For this screening we calculated the net spin moments per atom of 9 crystals of space group Fd-3m using r2SCAN as implemented in VASP, and the results are collected in the table. Mean atomic masses are included for reference. They come from the formulas, not from the calculations.

| crystal | net moment per atom (μB) | mean atomic mass (u) |
|---|---|---|
| In2Os2O7 | 0.364 | 66 |
| Co | 1.851 | 59 |
| Sc2Os2O7 | 0.364 | 53 |
| Ru3O4 | 0.201 | 52 |
| Y2Ru2O7 | 0.364 | 45 |
| Co3O4 | 0.946 | 34 |
| MnO2 | 1.000 | 29 |
| VO2 | 0.329 | 28 |
| V2Si2O7 | 0.364 | 25 |

Among these crystals, Co has the largest net spin moment per atom, at 1.851 μB, while Ru3O4 has the smallest net spin moment per atom, at 0.201 μB. The net spin moment per atom does not follow the mean atomic mass in any obvious way here.